Density and volume per atom of crystals of space group Cm that contain oxygen

The table lists density and volume per atom for 15 crystals of space group Cm that contain oxygen, calculated with PET-OMat-S in UPET 0.3.1. The mean atomic mass column comes from the formula, not from the calculations.

```
crystal       density (g/cm³)  mean atomic mass (u)  volume per atom (Å³)
HfSnO4                    6.8                  60.2                14.665
HfIn2GeO7                 6.2                  53.9                14.541
MgZn2Cd2CoO6              5.4                  44.6                13.761
ZnCuSn2O6                 5.6                  46.2                13.749
ZrHf2TiO8                 6.3                  52.0                13.657
Ta2NbVO10                 5.8                  47.6                13.645
Ta2NbAsO10                6.2                  49.3                13.226
NaLiNbO2                  4.0                  31.0                12.987
BaSrTi2O6                 5.3                  41.7                12.938
Mg2GeSnO6                 4.6                  33.6                12.246
TaNbAl2O8                 5.2                  38.0                12.151
TaAl2SbO8                 5.5                  40.4                12.125
LuAl2GaO6                 5.7                  39.5                11.458
Nb2B2SO7                  4.6                  29.3                10.493
NaLiTiCoO4                4.1                  25.1                10.286
```

On the whole, volume per atom follows mean atomic mass: the higher the mean atomic mass, the larger the volume per atom, with exceptions. One exception: the mean atomic mass of TaAl2SbO8 is higher than that of NaLiNbO2, 40.4 u against 31.0 u, yet its volume per atom, 12.125 Å³, is smaller than 12.987 Å³. Volume per atom averages 14.288 Å³ over the 3 crystals that contain hafnium and 12.422 Å³ over the remaining ones. Volume per atom spans from 10.286 Å³ for NaLiTiCoO4 to 14.665 Å³ for HfSnO4.